**Volume per atom, formation energy and density of crystals of three elements**

Below are 11 crystals of three elements. Their volume per atom, formation energy and density were calculated using r2SCAN as implemented in VASP 6.6.1.

| crystal | volume per atom (Å³) | formation energy (eV/atom) | density (g/cm³) |
|---|---|---|---|
| AlOs2W (Heusler) | 14.311 | −0.210 | 17.15 |
| ZrWN (Cm) | 13.796 | −0.847 | 11.60 |
| W3SiO8 (Immm) | 10.207 | −2.176 | 9.59 |
| LaInO3 (Pnma) | 14.104 | −2.848 | 7.10 |
| WSnTe4 (Imma) | 32.620 | −0.021 | 6.90 |
| Ti3TaO8 (Pmmm) | 10.854 | −3.252 | 5.77 |
| TiAl6W (P4/mmm) | 15.112 | −0.325 | 5.41 |
| ZnIn2S4 (spinel) | 21.519 | −0.828 | 4.67 |
| NaNbO3 (R3c) | 11.938 | −2.800 | 4.56 |
| NbSi3C4 (R3m) | 11.309 | −0.139 | 4.13 |
| Sc2CdS4 (I-4) | 26.906 | −1.561 | 2.91 |

The volume per atom and the density do not appear to be related here in any clear way. Dividing the mean atomic mass (in u) by the volume per atom (in Å³) and multiplying by 1.6605 gives the density in g/cm³. The mean density is 10.13 g/cm³ for the 5 crystals that contain tungsten and 4.86 g/cm³ for the others.